Table of electron affinity, ionisation energy and band gap for films that contain tin

For 13 films that contain tin, the electron affinity, ionisation energy and band gap given below were calculated with LDA using SIESTA 5.4.2.

```
crystal            crystal structure                    film  electron affinity (eV)  ionisation energy (eV)  band gap (eV)
Zr2AuIrSn2(11-20)                R3m                   4.5 Å                    3.97                   4.159          0.189
SnPbTeSe(100)                 P4/nmm                   8.8 Å                    4.07                   4.554          0.480
GeSn(10-10)                 wurtzite         7.4 Å, H-capped                    3.63                   4.558          0.928
SnC(110)                 zinc blende         8.9 Å, H-capped                    2.82                   4.593          1.769
GeSnTeSe(11-20)                  R3m                   6.3 Å                    4.28                   4.708          0.431
GeSn2C(11-20)                    R3m                   3.9 Å                    4.20                   4.721          0.523
Ge3Sn(11-20)                     R3m         4.2 Å, H-capped                    3.35                   5.008          1.659
SiSn(100)                       Pmma         4.1 Å, H-capped                    3.23                   5.044          1.811
Sr2TiSnO6(100)                  I4/m                   5.5 Å                    2.26                   5.490          3.227
ZnSnN2(11-20)                    R3m                   3.4 Å                    4.60                   5.763          1.159
Zr2Sn3O10(110)                     –  7 Å, Zr at the surface                    4.14                   5.952          1.812
SnO2(110)                          –  7 Å, Sn at the surface                    5.50                   6.898          1.402
SnSiO4(100)                  P-42_1m                   8.9 Å                    5.96                   7.786          1.825
```

A higher ionisation energy tends to go with a larger band gap, although not in every case. ZnSnN2(11-20) has a higher ionisation energy than SnC(110) (5.763 eV against 4.593 eV), yet its band gap is smaller, at 1.159 eV against 1.769 eV. The ionisation energy hardly distinguishes SnPbTeSe(100) from SnC(110), at 4.554 eV and 4.593 eV, whereas the band gap differs clearly: 0.480 eV against 1.769 eV.